For 7 crystals that contain boron, the table reports the density and volume per atom as calculated with PET-MAD-S 1.6 in UPET. The mean atomic mass listed here derives from the formula and needs no calculation.

```
crystal   structure  density (g/cm³)  volume per atom (Å³)  mean atomic mass (u)
MoB            Cmcm            8.593                  10.3                 53.38
Al2BAs3       I-4m2            4.062                  19.7                 48.26
ScNbB2       Pmn2_1            5.455                  12.1                 39.87
Sc2GaBN4         P1            3.943                  11.9                 28.31
TiB2         P6/mmm            4.502                   8.5                 23.16
AlB3P2N2         Cm            3.072                  10.1                 18.67
Al3B4N7         R3m            3.368                   7.8                 15.87
```

Of all entries, Al2BAs3 has the largest volume per atom (19.7 Å³) and Al3B4N7 the smallest volume per atom (7.8 Å³). The table shows a tendency for the mean atomic mass to be higher when the volume per atom is larger. ScNbB2 runs against this trend. Its volume per atom is larger than that of MoB (12.1 Å³ against 10.3 Å³), yet its mean atomic mass is lower (39.87 u against 53.38 u).